Mean nearest-neighbour distance, density and formation energy of crystals of space group Pnma: calculated values

The following table holds the mean nearest-neighbour distance, density and formation energy of 10 crystals of space group Pnma. The values come from calculations in SevenNet with SevenNet-0+D3(BJ). The calculations do not determine the mean atomic mass, which the formula gives.

```
crystal,mean nearest-neighbour distance (Å),density (g/cm³),mean atomic mass (u),formation energy (eV/atom)
Mg2SiO4,1.764,3.2,20.10,-2.941
MgSiO3,1.836,4.1,20.08,-2.771
LaInO3,2.220,7.1,60.35,-2.642
BiF3,2.399,8.2,66.49,-2.464
BaO2,1.851,5.5,56.44,-1.971
K2SnO3,2.229,3.8,40.82,-1.774
H3OF,1.117,1.6,7.60,-1.394
CO2,1.174,1.8,14.67,-1.355
BiSCl,2.736,6.1,92.16,-0.828
Sb2S3,2.584,5.0,67.94,-0.397
```

The mean atomic mass and the mean nearest-neighbour distance tend to rise together: where the mean atomic mass is higher, the mean nearest-neighbour distance is mostly larger as well. The tendency does not hold for Mg2SiO4 compared with MgSiO3. Although the mean atomic mass of Mg2SiO4 is higher, at 20.10 u against 20.08 u, its mean nearest-neighbour distance of 1.764 Å is smaller than the 1.836 Å of MgSiO3. The mean nearest-neighbour distance is largest for BiSCl, at 2.736 Å, and smallest for H3OF, at 1.117 Å.